Calculations with LDA in SIESTA give the ionisation energy and band gap of 8 films that contain oxygen. The table collects the results. A prior relaxation with PBEsol provided the crystal structures.

```
crystal      crystal structure    film  ionisation energy (eV)  band gap (eV)
HfTiO4(001)               P2_1  15.1 Å                     4.6          2.501
SrHfO3(100)               Pnma   8.6 Å                     6.0          3.679
ZrHfO4(010)             P2_1/m   3.6 Å                     6.3          3.506
LiNiO2(100)               C2/m   4.7 Å                     6.9          0.165
SiGeO4(001)            P-42_1m   5.6 Å                     8.2          2.777
SiO2(0001)              P3_221   5.5 Å                     8.6          3.591
WO3(100)                P4/ncc  10.5 Å                     8.7          1.372
NbAlO4(010)               Pnc2   4.6 Å                     8.9          3.808
```

Of all entries, NbAlO4(010) has the highest ionisation energy (8.9 eV). At the other end stands HfTiO4(001), with 4.6 eV. Here the ionisation energy does not follow the band gap in any clear way. On average, the ionisation energy is 5.6 eV for the 3 crystals that contain hafnium, and 8.3 eV for the rest.